## Table of sheets that contain selenium with ionisation energy, electron affinity and band gap

Here are 6 sheets that contain selenium with their ionisation energy, electron affinity and band gap. These values come from optB88-vdW calculations run in VASP. The crystal structures were relaxed beforehand with PBE+D3(BJ), not with the method used for these values.

| crystal | form | ionisation energy (eV) | electron affinity (eV) | band gap (eV) |
|---|---|---|---|---|
| GeSnSe4 | single layer | 6.0 | 5.76 | 0.19 |
| PtSnSe4 | 2 layers | 5.6 | 5.06 | 0.53 |
| Ta2GaBiSe8 | 2 layers | 5.7 | 5.07 | 0.59 |
| Sb2Se3 | single layer | 5.7 | 5.03 | 0.62 |
| WSeS | 2 layers | 4.7 | 3.69 | 1.06 |
| WMoSe4 | single layer | 5.5 | 3.94 | 1.52 |

- In this set, GeSnSe4 has the largest electron affinity, 5.76 eV, and WSeS the smallest, 3.69 eV.
- Looking down the columns, crystals with a larger electron affinity usually also show a higher ionisation energy.
- For PtSnSe4 and Sb2Se3, the electron affinity is 5.06 eV and 5.03 eV, and the ionisation energy is 5.6 eV and 5.7 eV. Here the crystal with the larger electron affinity has the lower ionisation energy, against the tendency.